# Calculated effective electron mass and minimum direct gap, crystals that contain nitrogen

We calculate effective electron mass and minimum direct gap for 8 crystals that contain nitrogen with r2SCAN+SOC, running VASP, and list the results below. We take structures that were relaxed beforehand with PBEsol, not with the method of these calculations.

```json
[
  {"crystal": "ScAl2N3 (P3m1)", "electron mass (mₑ)": 1.146, "minimum direct gap (eV)": 3.543},
  {"crystal": "Al2GaN3 (P3m1)", "electron mass (mₑ)": 0.260, "minimum direct gap (eV)": 3.508},
  {"crystal": "ScGaN2 (P3m1)", "electron mass (mₑ)": 0.226, "minimum direct gap (eV)": 2.747},
  {"crystal": "ScCN2F (Cmcm)", "electron mass (mₑ)": 0.564, "minimum direct gap (eV)": 2.260},
  {"crystal": "ScInN2 (P3m1)", "electron mass (mₑ)": 0.224, "minimum direct gap (eV)": 1.860},
  {"crystal": "BiCN2F (Cmcm)", "electron mass (mₑ)": 0.730, "minimum direct gap (eV)": 1.666},
  {"crystal": "Al2InN3 (P3m1)", "electron mass (mₑ)": 0.228, "minimum direct gap (eV)": 1.610},
  {"crystal": "B2PN (P-4m2)", "electron mass (mₑ)": 0.283, "minimum direct gap (eV)": 0.588}
]
```

For the minimum direct gap, ScAl2N3 leads the table with 3.543 eV, and B2PN comes last with 0.588 eV. We find no clear link between the minimum direct gap and the effective electron mass for these crystals. Among these crystals, 3 contain aluminium. Their minimum direct gap averages 2.887 eV, while the rest average 1.824 eV. The minimum direct gap hardly separates ScAl2N3 (3.543 eV) from Al2GaN3 (3.508 eV). The effective electron mass does, with 1.146 mₑ against 0.260 mₑ.